# Computed maximum atomic spin moment and maximum gap near the Fermi level, indium vacancies

For 15 indium vacancies, the table shows maximum atomic spin moment and maximum gap near the Fermi level. These are results of r2SCAN calculations run in VASP. Before these calculations, each structure was relaxed using PBEsol.

```
crystal    crystal structure                                                                                       defect  max. spin moment of an atom (μB)  max. gap near the Fermi level (eV)
ScInCS                  P3m1                                                                 In vacancy, cell of 35 atoms                              0.12                                0.64
AlGaInP3                Imm2                                                                 In vacancy, cell of 29 atoms                              0.16                                1.27
YScInN3                 Imm2                                                                 In vacancy, cell of 29 atoms                              0.30                                1.46
Al2In2PN3                 Pm  In vacancy (next to 2 N and 2 P), −2.4% biaxial strain in the (001) plane, cell of 31 atoms                              0.46                                0.54
AlInO3                   R32                                                                 In vacancy, cell of 39 atoms                              0.46                                2.73
AlIn3O6                   R3                                                   In vacancy (site 3 of 3), cell of 39 atoms                              0.47                                2.03
InGaZnO4                 R3m                                                                 In vacancy, cell of 27 atoms                              0.48                                1.75
ScAlIn2O6                 R3                                                   In vacancy (site 2 of 2), cell of 39 atoms                              0.48                                2.97
ScGaIn2O6                 R3                                                   In vacancy (site 2 of 2), cell of 39 atoms                              0.49                                2.75
AlGa2InO6                 R3                                                                 In vacancy, cell of 39 atoms                              0.51                                2.88
GaInO3                   R3c                                                                 In vacancy, cell of 39 atoms                              0.51                                1.95
AlGaInN3                Imm2                                                                 In vacancy, cell of 29 atoms                              0.51                                0.65
AlGaIn4N6               P3m1                                                   In vacancy (site 3 of 4), cell of 35 atoms                              0.52                                0.24
Ga2InN3               P6_3mc                                                                 In vacancy, cell of 35 atoms                              0.53                                0.20
TaInO4                  P2/c                                                                 In vacancy, cell of 23 atoms                              0.62                                3.22
```

At the top of the range in maximum atomic spin moment stands the In vacancy in TaInO4, with 0.62 μB. At the bottom stands the In vacancy in ScInCS, with 0.12 μB. The maximum gap near the Fermi level and the maximum atomic spin moment show no obvious connection here.

The 8 crystals that contain oxygen have a mean maximum atomic spin moment of 0.50 μB. The others average 0.37 μB. The In vacancy in ScInCS and the In vacancy in AlGaInN3 have nearly the same maximum gap near the Fermi level (0.64 eV and 0.65 eV) but clearly different maximum atomic spin moment: 0.12 μB against 0.51 μB.